### Crystals that contain lutetium: density and volume per atom

For 10 crystals that contain lutetium, I give the density and volume per atom below. These are calculated values, obtained with LDA as implemented in VASP. I took the mean atomic mass from the formula, not from the calculations.

```
crystal	density (g/cm³)	volume per atom (Å³)	mean atomic mass (u)
LuH2 (P6/mmm)	10.8	9.1	59.00
LuNiC2 (Amm2)	9.8	10.9	64.42
LuN (rock salt)	12.3	12.7	94.49
LuBi2ClO4 (P4/mmm)	9.2	15.6	86.55
LuBe (CsCl type)	9.0	17.0	91.99
LuSi2 (P6/mmm)	7.5	17.1	77.05
LuSe (rock salt)	10.1	20.9	126.97
LuIO (P4/nmm)	8.2	21.4	105.96
LuSc3 (Cu3Au type)	5.5	23.2	77.46
RbLuS2 (R-3m)	5.5	24.4	81.14
```

The volume per atom and the density tend to move in opposite directions in this table. Compare LuSe with LuBi2ClO4: LuSe has the larger volume per atom (20.9 Å³ versus 15.6 Å³), but a density (10.1 g/cm³) that is higher than that of LuBi2ClO4 (9.2 g/cm³). Density follows from mean atomic mass divided by volume per atom. For LuSe the mass, 126.97 u, exceeds that of LuBi2ClO4, 86.55 u, by more than its volume per atom exceeds that of LuBi2ClO4, so LuSe ends up the denser crystal. LDA usually gives volumes slightly smaller than measured, and so densities slightly too high.